## Crystals of space group R3m: calculated density and band gap

For 11 crystals of space group R3m I computed density and band gap at the PBEsol level in SIESTA. The table gives the values.

\begin{tabular}{lrr}
\hline
crystal & density (g/cm³) & band gap (eV) \\
\hline
LiScNCl & 3.05 & 3.507 \\
LiAlO2 & 2.71 & 1.957 \\
WSiSn2O8 & 2.94 & 1.498 \\
ZnHg2PbS4 & 6.38 & 0.660 \\
HgCdTe2 & 6.71 & 0.000 \\
AlIn4Sb3P2 & 5.03 & 0.000 \\
ZnGeN2 & 5.91 & 0.000 \\
Ta4W3 & 17.52 & 0.000 \\
Cd2TeS & 5.43 & 0.000 \\
SiGe3C & 4.72 & 0.000 \\
BaHfCCl & 7.61 & 0.000 \\
\hline
\end{tabular}

The density and the band gap tend to move in opposite directions: a higher density usually comes with a smaller band gap. An exception is ZnHg2PbS4: its density (6.38 g/cm³) is higher than that of SiGe3C (4.72 g/cm³), yet its band gap (0.660 eV) is larger than that of SiGe3C (0.000 eV). I find the highest density for Ta4W3 (17.52 g/cm³) and the lowest for LiAlO2 (2.71 g/cm³). Whether every crystal listed here can actually be made is not settled by calculations of this kind. Some are known only on paper.